Results for crystals that contain sulfur: density and effective hole mass

Calculations with HSE06, carried out in VASP, provide the density and effective hole mass of the 13 crystals that contain sulfur listed below.

| crystal | structure | density (g/cm³) | hole mass (mₑ) |
|---|---|---|---|
| Cu2HgSnSeS3 | Cm | 5.8 | 0.272 |
| ZnHgSeS | P3m1 | 6.4 | 0.273 |
| Ca2Mg4Se3S3 | P2/m | 3.4 | 0.447 |
| Mg3ZnTeSe2S | Amm2 | 3.6 | 0.472 |
| Ca2Mg4Se3S3 | P2/c | 3.4 | 0.481 |
| Ga4Te2Se3S | Cm | 4.6 | 0.522 |
| InAgSO | P2/m | 6.3 | 0.523 |
| Zn2GaAgS4 | I-42m | 4.4 | 0.632 |
| AlAgS2 | P3m1 | 4.5 | 0.660 |
| Sr2Cu2SeSF2 | P4mm | 5.3 | 0.778 |
| CuAgSb2S4 | Pmn2_1 | 5.0 | 1.272 |
| AlGa3Te2S4 | Cm | 3.9 | 1.666 |
| ScInAg2S4 | I-4 | 4.2 | 2.100 |

The effective hole mass ranges from 0.272 mₑ for Cu2HgSnSeS3 to 2.100 mₑ for ScInAg2S4. The effective hole mass and the density of these crystals do not appear to be related in any clear way. Separating the 7 crystals that contain selenium from the rest gives mean effective hole masses of 0.464 mₑ and 1.142 mₑ, respectively.